Here are 8 crystals that contain lead with their band gaps. The values come from rSCAN calculations run in VASP. The structures themselves come from an earlier relaxation with LDA, not with the method used here. The values for mean atomic mass follow from the formula alone and weren't calculated.

```
crystal	band gap (eV)	mean atomic mass (u)
CdPbTe2 (R3m)	0.9	143.70
PbTiO3 (P4mm)	1.9	60.61
CdPbS2 (R3m)	1.3	95.93
SnPbAs2 (P-6m2)	0.0	118.94
SnPbSb2 (P-6m2)	0.0	142.36
SnPbBi2 (P-6m2)	0.0	185.97
Ba2HfPbO6 (P4/mmm)	2.4	75.63
MgZn3PbS5 (R3m)	1.0	58.79
```

Averaged over the 3 crystals that contain tin, the band gap is 0.0 eV, compared with 1.5 eV for the others. Crystals with a larger band gap mostly have a lower mean atomic mass, though not in every case. CdPbTe2 and SnPbAs2 go against it. The band gap of CdPbTe2 is larger than that of SnPbAs2 (0.9 eV and 0.0 eV), but the mean atomic mass of CdPbTe2 is higher: 143.70 u compared with 118.94 u.